# The mean nearest-neighbour distance and formation energy of crystals of space group Cm

With PET-OMat-S in UPET 0.3.1, the mean nearest-neighbour distance and formation energy were calculated for 17 crystals of space group Cm. The results are listed in the table. The mean atomic mass is not a result of the calculations. It follows from the formula.

\begin{tabular}{lrrr}
\hline
crystal & mean atomic mass (u) & mean nearest-neighbour distance (Å) & formation energy (eV/atom) \\
\hline
Zr3Hf2MoN6 & 67.6 & 2.240 & -1.5186 \\
CoCu & 61.2 & 2.454 & 0.1243 \\
Ge2Bi2Te4S & 122.9 & 2.778 & -0.1170 \\
Ta4Co6CuRu & 103.5 & 2.501 & -0.1555 \\
MgNiSe2 & 60.2 & 2.398 & -0.5951 \\
Si3Ge4C & 48.3 & 2.196 & 0.2598 \\
Si5SnPbC5 & 43.9 & 2.001 & 0.4950 \\
In4Ni5Sn & 87.1 & 2.580 & -0.0257 \\
Si8GeSn3 & 54.5 & 2.441 & 0.2135 \\
Cd6Te5S & 112.0 & 2.768 & -0.4742 \\
TiReSnTe6 & 124.3 & 2.773 & -0.2392 \\
Al2InB3Sb6 & 77.6 & 2.422 & 0.3535 \\
MgZnCd4Te6 & 108.7 & 2.776 & -0.5311 \\
VBiSe4 & 96.0 & 2.560 & -0.2944 \\
TaAl6Cu2Mo2 & 60.2 & 2.628 & -0.1453 \\
Ti3TaSi8 & 45.8 & 2.504 & -0.5006 \\
Ta3Si3C5 & 62.5 & 1.932 & 0.1472 \\
\hline
\end{tabular}

On the whole, the mean nearest-neighbour distance is larger in crystals whose mean atomic mass is higher. The trend is not without exceptions. One exception is Zr3Hf2MoN6 compared with Ti3TaSi8: Zr3Hf2MoN6 has the higher mean atomic mass of the two (67.6 u against 45.8 u), yet its mean nearest-neighbour distance is smaller (2.240 Å against 2.504 Å). At the top of the range in mean nearest-neighbour distance stands Ge2Bi2Te4S, with 2.778 Å. At the bottom stands Ta3Si3C5, with 1.932 Å. It cannot be concluded from calculations of this kind that every crystal listed can be made. Some of them exist only on paper.